A table of gap between filled and empty levels and maximum atomic spin moment for point defects in crystals that contain oxygen

For this exercise we take 8 point defects in crystals that contain oxygen and tabulate their gap between filled and empty levels and maximum atomic spin moment, values that were calculated with PBEsol using the unnamed plane-wave code.

| crystal | crystal structure | defect | gap between filled and empty levels (eV) | max. spin moment of an atom (μB) |
|---|---|---|---|---|
| HfO2 | Pca2_1 | 6.25% H | 0.08 | 0.1 |
| CaAl2O4 | P2_1/m | Sn-doped, cell of 28 atoms | 0.00 | 0.2 |
| BaNiO3 | P6_3mc | Au-doped, cell of 30 atoms | 0.00 | 0.3 |
| MgSiO3 | R3c | Si vacancy, cell of 39 atoms | 0.00 | 0.4 |
| Si2N2O | Cmc2_1 | middle pair of Nb dopants, cell of 40 atoms | 0.37 | 0.5 |
| LuVO4 | I4_1/a | close pair of Se dopants, cell of 24 atoms | 0.12 | 0.7 |
| BaNi2As2O8 | R-3 | P-doped, cell of 52 atoms | 1.04 | 1.6 |
| GeO2 | P3_121 | Fe-doped, cell of 27 atoms | 0.76 | 2.9 |

Broadly speaking, the crystals with a larger gap between filled and empty levels are also those with a larger maximum atomic spin moment, though the link is a tendency rather than a rule. HfO2 with 6.25% H and Au-doped BaNiO3 go against this tendency. HfO2 with 6.25% H has the larger gap between filled and empty levels (0.08 eV against 0.00 eV), yet its maximum atomic spin moment is smaller: 0.1 μB against 0.3 μB.